# Comparing point defects in crystals that contain oxygen by maximum gap near the Fermi level and maximum atomic spin moment

For 8 point defects in crystals that contain oxygen, we calculated the maximum gap near the Fermi level and maximum atomic spin moment with PBEsol+U, using SIESTA, and gathered the results in the table. The atomic positions and cell shapes come from an earlier relaxation with PBEsol.

| crystal | crystal structure | defect | max. gap near the Fermi level (eV) | max. spin moment of an atom (μB) |
|---|---|---|---|---|
| MgZnCdO3 | Cm | Ni-doped, cell of 36 atoms | 0.3 | 1.7 |
| Li4Co3OF8 | Cm | Co vacancy (site 1 of 3), cell of 47 atoms | 0.5 | 2.9 |
| Ta3VO10 | Pm | 5% F | 0.7 | 0.6 |
| HfZn2GeO6 | R3 | V-doped, cell of 40 atoms | 1.5 | 1.1 |
| Li2CrO4 | Cmcm | Li interstitial, cell of 29 atoms | 2.1 | 0.6 |
| HfTiO4 | Cm | 16.7% Nb | 3.0 | 0.4 |
| LiTaO3 | R3c | Ti-doped, cell of 40 atoms | 3.5 | 0.1 |
| Si3GeO8 | C2 | F interstitial, cell of 25 atoms | 4.5 | 0.3 |

Of all the crystals here, the F interstitial in Si3GeO8 has the largest maximum gap near the Fermi level (4.5 eV) and Ni-doped MgZnCdO3 the smallest (0.3 eV). Look down the table and a trend appears: crystals whose maximum atomic spin moment is larger usually have a maximum gap near the Fermi level that is smaller. Not every crystal fits. The Co vacancy in Li4Co3OF8 has a maximum atomic spin moment of 2.9 μB and Ni-doped MgZnCdO3 one of 1.7 μB, so the maximum atomic spin moment of the Co vacancy in Li4Co3OF8 is larger. Yet the maximum gap near the Fermi level of the Co vacancy in Li4Co3OF8 is larger: 0.5 eV against 0.3 eV.